Table of refractive index at 589 nm, volume per atom and density: crystals that contain strontium

Below are 12 crystals that contain strontium. Their refractive index at 589 nm, volume per atom and density come from r2SCAN calculations run in VASP 6.6.1. Mean atomic masses are given for comparison. They follow from the formula and are not an output of the calculations.

<table>
<tr><th>crystal</th><th>structure</th><th>refractive index at 589 nm</th><th>volume per atom (Å³)</th><th>density (g/cm³)</th><th>mean atomic mass (u)</th></tr>
<tr><td>SrCaZr2O6</td><td>P4/mmm</td><td>2.098</td><td>14.1</td><td>4.8</td><td>40.6</td></tr>
<tr><td>SrTiO3</td><td>cubic perovskite</td><td>2.542</td><td>12.0</td><td>5.1</td><td>36.7</td></tr>
<tr><td>Sr2ZrTiO6</td><td>P4/mmm</td><td>2.303</td><td>13.1</td><td>5.2</td><td>41.0</td></tr>
<tr><td>SrCaSn2O6</td><td>P4/mmm</td><td>1.968</td><td>13.2</td><td>5.8</td><td>46.1</td></tr>
<tr><td>SrCaRu2O6</td><td>P4/mmm</td><td>1.825</td><td>12.0</td><td>5.9</td><td>42.6</td></tr>
<tr><td>Sr2SiGeO6</td><td>Pmma</td><td>2.030</td><td>10.4</td><td>5.9</td><td>37.2</td></tr>
<tr><td>Sr2SiGeO6</td><td>P4/mmm</td><td>2.020</td><td>10.4</td><td>5.9</td><td>37.2</td></tr>
<tr><td>SrSnO3</td><td>Imma</td><td>2.023</td><td>13.3</td><td>6.3</td><td>50.9</td></tr>
<tr><td>SrSnO3</td><td>I4/mcm</td><td>2.020</td><td>13.3</td><td>6.3</td><td>50.9</td></tr>
<tr><td>Sr2TaAlO6</td><td>P4/mmm</td><td>2.137</td><td>12.1</td><td>6.6</td><td>47.9</td></tr>
<tr><td>Sr2TaAlO6</td><td>Fm-3m</td><td>2.103</td><td>11.8</td><td>6.7</td><td>47.9</td></tr>
<tr><td>SrBi2O6</td><td>P-31m</td><td>2.342</td><td>16.1</td><td>6.9</td><td>66.8</td></tr>
</table>

The refractive index at 589 nm ranges from 1.825 for SrCaRu2O6 up to 2.542 for SrTiO3. Sorted by volume per atom, the crystals show no clear pattern in their refractive indices at 589 nm. Averaged over the 3 crystals that contain calcium, the refractive index at 589 nm is 1.964. Over the rest it is 2.169.

Whether every crystal listed here can actually be made is not something these calculations tell us. Some are known only on paper.